For 10 sheets that contain sulfur, we compute the energy above the bulk, mean nearest-neighbour distance and layer spacing with SevenNet-0+D3(BJ), using SevenNet 0.13.0, and collect the results in the table below.

```
crystal	form	energy above the bulk (J/m²)	mean nearest-neighbour distance (Å)	layer spacing (Å)
ZnCdP2S6	2 layers	0.30	2.1491	6.427
PtS2	3 layers	0.62	2.3940	4.753
W2Mo2Se3S5	2 layers	0.53	2.4344	6.081
WSeS	4 layers	0.52	2.4409	6.291
GaInS2	3 layers	0.29	2.4419	7.946
GaInSeS	4 layers	0.30	2.5036	8.076
ZrHf4S10	2 layers	0.44	2.5400	5.739
Hf4Se3S5	2 layers	0.43	2.5667	5.863
Bi2S3	2 layers	0.71	2.6752	5.682
Sb2Te2S	3 layers	0.44	2.8995	9.776
```

The layer spacing ranges from 4.753 Å for PtS2 up to 9.776 Å for Sb2Te2S. The layer spacing and the energy above the bulk mostly move in opposite directions: a larger layer spacing usually comes with a lower energy above the bulk. Sb2Te2S does not follow this trend. Its layer spacing is larger than that of ZnCdP2S6 (9.776 Å against 6.427 Å), but its energy above the bulk is higher (0.44 J/m² against 0.30 J/m²). W2Mo2Se3S5 and ZrHf4S10 also break the trend. The layer spacing of W2Mo2Se3S5 is larger (6.081 Å versus 5.739 Å), yet W2Mo2Se3S5 has a higher energy above the bulk, 0.53 J/m² against 0.44 J/m². With a layer spacing of 5.739 Å for ZrHf4S10 and 5.682 Å for Bi2S3, the two crystals are almost equal in this respect, yet the energy above the bulk is 0.44 J/m² for ZrHf4S10 and 0.71 J/m² for Bi2S3.